The volume per atom and density of 7 crystals of space group C2/m were calculated with PET-OMAD-S, using UPET, and are given in the table.

| crystal | volume per atom (Å³) | density (g/cm³) |
|---|---|---|
| AlCu | 13.6 | 5.5 |
| Ag2Mo3 | 15.7 | 10.7 |
| Si2Ge | 20.8 | 3.4 |
| Si3Ge2 | 21.0 | 3.6 |
| Si3Sn | 23.0 | 3.7 |
| In | 25.7 | 7.4 |
| Mg3Bi2 | 27.6 | 5.9 |

Volume per atom spans from 13.6 Å³ for AlCu to 27.6 Å³ for Mg3Bi2. No clear relation between density and volume per atom shows in this table. Density is the mean atomic mass divided by the volume per atom. With mass in u and volume in Å³, multiplying by 1.6605 gives g/cm³.